The volume per atom, density and formation energy below were calculated for 8 crystals of three elements with PBEsol+SOC, using the unnamed code.

| crystal | volume per atom (Å³) | density (g/cm³) | formation energy (eV/atom) |
|---|---|---|---|
| Zr3CN2 (P-3m1) | 12.1 | 7.161 | -1.6271 |
| AgGaS2 (I-42d) | 20.9 | 4.791 | -0.5302 |
| GaAuS2 (I-42d) | 20.7 | 6.648 | -0.3733 |
| LiMgBi (half-Heusler) | 22.9 | 5.801 | -0.2798 |
| AlAuTe2 (I-42d) | 29.4 | 6.773 | -0.2143 |
| GaAuTe2 (I-42d) | 29.4 | 7.360 | -0.1649 |
| InAuTe2 (I-42d) | 32.5 | 7.239 | -0.1580 |
| MgHgBi (half-Heusler) | 27.9 | 8.619 | -0.0612 |

The formation energy is mostly higher where the density is higher. Compare Zr3CN2 with LiMgBi. With 7.161 g/cm³, Zr3CN2 has the higher density (against 5.801 g/cm³), yet its formation energy of -1.6271 eV/atom is lower than the -0.2798 eV/atom of LiMgBi. The density is highest for MgHgBi, at 8.619 g/cm³, and lowest for AgGaS2, at 4.791 g/cm³. Replacing one element by its heavier group neighbours gives no steady trend in density: AlAuTe2 6.773 g/cm³, GaAuTe2 7.360 g/cm³, InAuTe2 7.239 g/cm³.